# Calculated minimum direct gaps of crystals of space group Cm

The minimum direct gaps of the 11 crystals of space group Cm in the following table are calculated values, obtained with LDA as implemented in GPAW 26.7.0. Before these calculations, all structures were relaxed with PBE. The mean atomic mass is fixed by the formula of each crystal and is therefore not a calculated quantity.

| crystal | minimum direct gap (eV) | mean atomic mass (u) |
|---|---|---|
| Cd3TeSeS | 0.2 | 96.0 |
| TaNbSe5 | 0.6 | 95.5 |
| TaNbS5 | 0.7 | 62.0 |
| Ge2SnS3 | 1.2 | 60.0 |
| YGaIn2N4 | 0.5 | 55.5 |
| TaNbO5 | 2.7 | 50.6 |
| Ga2InN3 | 0.6 | 49.4 |
| ScGa5N6 | 2.1 | 39.8 |
| Sc3InO6 | 3.4 | 34.6 |
| Al2GaBP4 | 0.7 | 32.3 |
| Zn4B3SbO10 | 2.9 | 32.0 |

The minimum direct gap and the mean atomic mass tend to move in opposite directions: where the minimum direct gap is larger, the mean atomic mass is mostly lower. This is not without exceptions. TaNbO5, whose minimum direct gap of 2.7 eV is larger than that of Al2GaBP4 (0.7 eV), has a mean atomic mass of 50.6 u, which is higher than the 32.3 u of Al2GaBP4. Another case of this kind is found in Ge2SnS3 and Ga2InN3. At 1.2 eV, the minimum direct gap of Ge2SnS3 is larger than the 0.6 eV of Ga2InN3, but the mean atomic mass of Ge2SnS3, 60.0 u, is higher than the 49.4 u of Ga2InN3. A mean minimum direct gap of 3.0 eV is found for the 3 crystals that contain oxygen, against 0.8 eV for all other entries. The minimum direct gap decreases step by step along the series TaNbO5 2.7 eV, TaNbS5 0.7 eV, TaNbSe5 0.6 eV.